**Computed values: lattice parameter a and maximum zone-centre phonon frequency without LO shift of crystals of the CsCl type**

The table lists the lattice parameter a and maximum zone-centre phonon frequency without LO shift of 17 crystals of the CsCl type. All values were calculated with PET-OMAD-S in UPET.

| crystal | a (Å) | max. phonon at Γ, no LO shift (cm⁻¹) |
|---|---|---|
| RbBr | 4.073 | 73.38 |
| RuSi | 2.909 | 240.87 |
| ZnCu | 2.909 | 204.79 |
| ScAu | 3.354 | 149.89 |
| AlCu | 2.955 | 249.72 |
| BeNi | 2.585 | 494.86 |
| ZrRu | 3.229 | 180.66 |
| LiPb | 3.509 | 248.58 |
| AlNi | 2.863 | 297.24 |
| GaCo | 2.840 | 237.37 |
| VMo | 3.036 | 301.29 |
| VRu | 2.970 | 162.25 |
| LuPd | 3.395 | 107.16 |
| LuIr | 3.317 | 125.67 |
| HfW | 3.296 | 164.94 |
| CsBr | 4.238 | 67.19 |
| ScAg | 3.380 | 171.13 |

Where the lattice parameter a is larger, the maximum zone-centre phonon frequency without LO shift is mostly lower. LiPb is an exception. Its lattice parameter a is larger than that of VRu, 3.509 Å against 2.970 Å. Yet its maximum zone-centre phonon frequency without LO shift is higher, 248.58 cm⁻¹ against 162.25 cm⁻¹. For CsBr, the lattice parameter a is 4.238 Å. No other crystal here reaches that. At the other end stands BeNi, with 2.585 Å.